### The volume per atom and density of crystals of space group Fm-3m

The table below gives the volume per atom and density of 14 crystals of space group Fm-3m, calculated with PBEsol in VASP 6.6.1. The mean atomic mass requires no calculation, being determined by the formula.

```
crystal     volume per atom (Å³)  mean atomic mass (u)  density (g/cm³)
MgRe3                       14.7                   146             16.5
Ti3Al                       16.1                    43              4.4
Ta3Re                       16.6                   182             18.2
ZrF6                        17.3                    29              2.8
GaGe3                       18.3                    72              6.5
Zr3Ge                       19.6                    87              7.3
Cs3SbF6                     24.3                    63              4.3
K2TaCl6                     26.1                    52              3.3
SnTe3                       27.2                   125              7.7
Cs2LiSbCl6                  28.1                    61              3.6
Cs2AgSbCl6                  29.5                    71              4.0
Cs3GaCl6                    33.9                    68              3.3
Sr3Ca                       48.3                    76              2.6
RbSr3                       58.0                    87              2.5
```

At 58.0 Å³, the volume per atom of RbSr3 is the largest in the table. The volume per atom of MgRe3, at 14.7 Å³, is the smallest. Crystals with a larger volume per atom tend to have a lower density. The tendency does not hold for SnTe3 and ZrF6. Here the crystal with the larger volume per atom, SnTe3 (27.2 Å³ against 17.3 Å³), has the higher density (7.7 g/cm³ against 2.8 g/cm³). SnTe3 is denser than ZrF6 even though each of its atoms occupies more volume. Its atoms are heavier on average (125 u compared with 29 u), and as density is the mean atomic mass over the volume per atom, this is what decides it.